## Computed mean nearest-neighbour distance, surface energy, minimum direct gap and electron affinity of films with (010) faces

The following table holds the mean nearest-neighbour distance, surface energy, minimum direct gap and electron affinity of 10 films with (010) faces. All values come from calculations with r2SCAN in the unnamed plane-wave code.

| crystal | crystal structure | film | mean nearest-neighbour distance (Å) | surface energy (J/m²) | minimum direct gap (eV) | electron affinity (eV) |
|---|---|---|---|---|---|---|
| Nb2O5(010) | Pmmn | 12.9 Å | 1.858 | 0.801 | 2.69 | 4.3 |
| MgZnO2(010) | C2/m | 7.5 Å | 2.033 | 2.089 | 1.40 | 3.6 |
| Na2HfZnO4(010) | C2/m | 4.7 Å | 2.041 | 1.816 | 1.70 | 2.5 |
| HfO2(010) | Pnma | 9.9 Å | 2.065 | 1.470 | 4.43 | 3.4 |
| Mg4ZnO5(010) | Immm | 6.3 Å | 2.095 | 1.041 | 3.28 | 1.8 |
| SrCa4O5(010) | C2/m | 3.4 Å | 2.162 | 1.252 | 2.69 | 1.1 |
| Al4GaAs5(010) | Cm | 6.0 Å | 2.435 | 0.881 | 0.91 | 4.9 |
| SrCaZn4P4(010) | C2/m | 6.0 Å | 2.489 | 0.836 | 1.21 | 3.1 |
| Ga3In3Sb2As4(010) | Cm | 12.8 Å | 2.539 | 0.577 | 0.79 | 4.0 |
| In3Sb2As(010) | Imm2 | 13.8 Å | 2.710 | 0.440 | 0.60 | 4.2 |

Crystals with a larger minimum direct gap mostly have a smaller mean nearest-neighbour distance. A case that does not fit is the comparison of Mg4ZnO5(010) (minimum direct gap 3.28 eV, mean nearest-neighbour distance 2.095 Å) with MgZnO2(010) (minimum direct gap 1.40 eV, mean nearest-neighbour distance 2.033 Å), where the larger minimum direct gap is accompanied by a larger mean nearest-neighbour distance. The largest value of the mean nearest-neighbour distance belongs to In3Sb2As(010) (2.710 Å) and the smallest to Nb2O5(010) (1.858 Å).